**Exercise: comparing density of states at the Fermi level and work function across single layers**

Let us work through a set of 8 single layers. Their density of states at the Fermi level and work function were calculated with VASP 6.6.1 at the PBEsol level and are listed below.

```
crystal,DOS at the Fermi level (states/eV per atom),work function (eV)
CrFeBr4,1.36,4.598
MnFeF4,1.11,4.870
MnFeI4,0.84,5.024
MnFeBr4,0.90,5.253
TlP,0.43,5.338
ZrTi2Se6,0.32,5.364
MnFeCl4,0.94,5.471
TiSnSe2S2,0.19,5.934
```

The highest density of states at the Fermi level in the table belongs to CrFeBr4 (1.36 states/eV per atom). The lowest belongs to TiSnSe2S2 (0.19 states/eV per atom). Comparing the columns, crystals with a higher density of states at the Fermi level mostly have a smaller work function. An exception appears with MnFeCl4 and MnFeI4. Although MnFeCl4 has the higher density of states at the Fermi level (0.94 states/eV per atom against 0.84 states/eV per atom), its work function of 5.471 eV is larger than the 5.024 eV of MnFeI4. Among the crystals, 5 contain iron. Their density of states at the Fermi level averages 1.03 states/eV per atom, and that of the other crystals averages 0.31 states/eV per atom.